**Oxygen interstitials: defect formation energy, density of states near the Fermi level and maximum shift of a host atom**

The table lists the defect formation energy, density of states near the Fermi level and maximum shift of a host atom of 8 oxygen interstitials, all calculated with PBE in the unnamed code.

```
crystal  crystal structure                                                                      defect  defect formation energy (eV)  DOS within 0.4 eV of the Fermi level (states/eV per atom)  max. shift of a host atom (Å)
TiAl6Mo               C2/m                                            O interstitial, cell of 25 atoms                         −1.82                                                       0.36                           0.21
WN                wurtzite                                            O interstitial, cell of 37 atoms                         −1.03                                                       0.55                           1.70
WB                I4_1/amd                                            O interstitial, cell of 33 atoms                          2.33                                                       0.31                           0.18
Ti                     hcp                                            O interstitial, cell of 37 atoms                         −5.55                                                       1.19                           0.04
Bi                    R-3m                                            O interstitial, cell of 33 atoms                         −0.66                                                       0.27                           0.73
CaRh2          cubic Laves                                            O interstitial, cell of 25 atoms                         −1.26                                                       0.87                           0.31
NbN                WC type  O interstitial, −0.5% biaxial strain in the (0001) plane, cell of 37 atoms                          0.73                                                       0.10                           0.15
TiNb3N4              P-6m2                                            O interstitial, cell of 33 atoms                          1.24                                                       0.32                           0.13
```

Among these crystals, the O interstitial in Ti has the smallest maximum shift of a host atom, 0.04 Å, and the O interstitial in WN the largest, 1.70 Å. In this table, the density of states near the Fermi level and the maximum shift of a host atom show no clear relation to each other. If we separate the 3 crystals that contain titanium from the rest, their mean maximum shift of a host atom is 0.13 Å, compared with 0.61 Å for the rest. Each defect is neutral, and its energy assumes that atoms are exchanged with the pure elements.